The change in volume per atom and density of states near the Fermi level shown for these 9 point defects in crystals that contain selenium come from r2SCAN calculations run in VASP 6.6.1.

| crystal | crystal structure | defect | change in volume (%) | DOS within 0.4 eV of the Fermi level (states/eV per atom) |
|---|---|---|---|---|
| Cr2Se3 | R-3 | 25% Co | -6.05 | 0.42 |
| TaNbSe8 | P422 | 12.5% S | -2.21 | 0.25 |
| TlCu2Se2 | I4/mmm | 10% S | -0.94 | 0.49 |
| Se | Pm-3m | S-doped, cell of 64 atoms | -0.35 | 0.49 |
| ZnSnSeC | I2_12_12_1 | 12.5% As | -0.27 | 0.17 |
| Cd4TeSe3 | P4/mmm | Sb-doped, cell of 32 atoms | -0.24 | 0.27 |
| Ti5Se4 | I4/m | I-doped, cell of 27 atoms | 1.28 | 0.72 |
| Ti2SeS | Imm2 | 12.5% Te | 1.74 | 0.31 |
| GaInSe2 | P4/mmm | I-doped, cell of 32 atoms | 3.04 | 0.39 |

I-doped Ti5Se4 has the highest density of states near the Fermi level in the table (0.72 states/eV per atom). The lowest belongs to ZnSnSeC with 12.5% As (0.17 states/eV per atom). The density of states near the Fermi level and the change in volume per atom vary here without a clear connection.